## Table: band gaps of crystals that contain cadmium

The table lists the band gaps of 14 crystals that contain cadmium, calculated with LDA in FLEUR MaX-R8.1. All structures had previously been relaxed with HSE06. The mean atomic mass is not a calculated result but follows directly from the formula.

| crystal | structure | mean atomic mass (u) | band gap (eV) |
|---|---|---|---|
| Mg3CdS4 | P-43m | 39 | 2.44 |
| MgCdS2 | P-4m2 | 50 | 1.84 |
| MgCdS2 | P3m1 | 50 | 1.71 |
| CdTiO3 | I4/mcm | 42 | 1.66 |
| MgCd3S4 | P-43m | 61 | 1.35 |
| CdSiAsP | Cc | 62 | 1.05 |
| ZnCdSn2O6 | R3 | 51 | 1.01 |
| CdS | zinc blende | 72 | 0.80 |
| CdSnO3 | R3c | 56 | 0.80 |
| CdGeP2 | I-42d | 62 | 0.62 |
| Cd2SiGeAs2P2 | P1 | 67 | 0.54 |
| Cd2SnO4 | Pbam | 58 | 0.50 |
| CdTe | wurtzite | 120 | 0.43 |
| CdSe | zinc blende | 96 | 0.27 |

Mg3CdS4 shows the largest band gap in the table (2.44 eV). The smallest band gap belongs to CdSe (0.27 eV). Ranked by mean atomic mass, the crystals largely fall in the reverse order in band gap, but the match is not exact. Compare CdS and Cd2SnO4: the mean atomic mass is 72 u for CdS and 58 u for Cd2SnO4, so CdS has the higher mean atomic mass. Its band gap is nevertheless larger, at 0.80 eV against 0.50 eV. Splitting the table, the 4 crystals that contain magnesium give a mean band gap of 1.83 eV and the others a mean of 0.77 eV.

Calculations of this kind do not show whether all of these crystals can be made. Some of them exist only on paper.